# Band gap, density of states near the Fermi level and lattice parameter a of crystals of space group P2/m that contain chlorine

Calculations with PBE+D3(BJ), carried out in VASP, yielded the band gap, density of states near the Fermi level and lattice parameter a of the 6 crystals of space group P2/m that contain chlorine shown in the table.

\begin{tabular}{lrrr}
\hline
crystal & band gap (eV) & DOS within 0.2 eV of the Fermi level (states/eV per atom) & a (Å) \\
\hline
NbAlBi2Cl2 & 0.00 & 0.6 & 6.588 \\
ScTaSb2Cl2 & 0.00 & 0.5 & 6.496 \\
ScTaBi2Cl2 & 0.00 & 0.5 & 6.455 \\
NbAlSb2Cl2 & 0.00 & 0.6 & 6.436 \\
NbAlP2Cl2 & 0.00 & 0.4 & 5.967 \\
Sc4CCl4O & 0.00 & 0.3 & 5.843 \\
\hline
\end{tabular}

In most cases, the lattice parameter a is larger where the density of states near the Fermi level is higher. One departure is seen for NbAlSb2Cl2, whose density of states near the Fermi level of 0.6 states/eV per atom is higher than the 0.5 states/eV per atom of ScTaSb2Cl2, while its lattice parameter a of 6.436 Å is smaller than the 6.496 Å of ScTaSb2Cl2. With 6.588 Å, the lattice parameter a of NbAlBi2Cl2 is the largest in the table. That of Sc4CCl4O, 5.843 Å, is the smallest.